Calculated volume per atom, lattice parameter c and Young's modulus of crystals of space group Cmc2_1 that contain phosphorus

Here are 6 crystals of space group Cmc2_1 that contain phosphorus with their volume per atom, lattice parameter c and Young's modulus. Every value was computed with MACE-MPA-0, and the runs were done in MACE 0.3.16.

```
crystal  volume per atom (Å³)  c (Å)  Young's modulus (GPa)
Al3PN2                   13.3  5.378                 165.84
MoAsP                    15.6  5.182                 228.93
Ga3P2N                   17.3  6.019                  98.44
B3PN2                     8.2  4.597                 273.18
Al3As2P                  22.6  6.568                  94.32
BaCa2P2                  29.1  7.033                  51.44
```

BaCa2P2 stands out with the largest lattice parameter c in the table (7.033 Å), and B3PN2 has the smallest lattice parameter c (4.597 Å). The ranking by lattice parameter c is the exact reverse of the ranking by Young's modulus here. The mean lattice parameter c is 5.331 Å among the 3 crystals that contain nitrogen and 6.261 Å among the rest.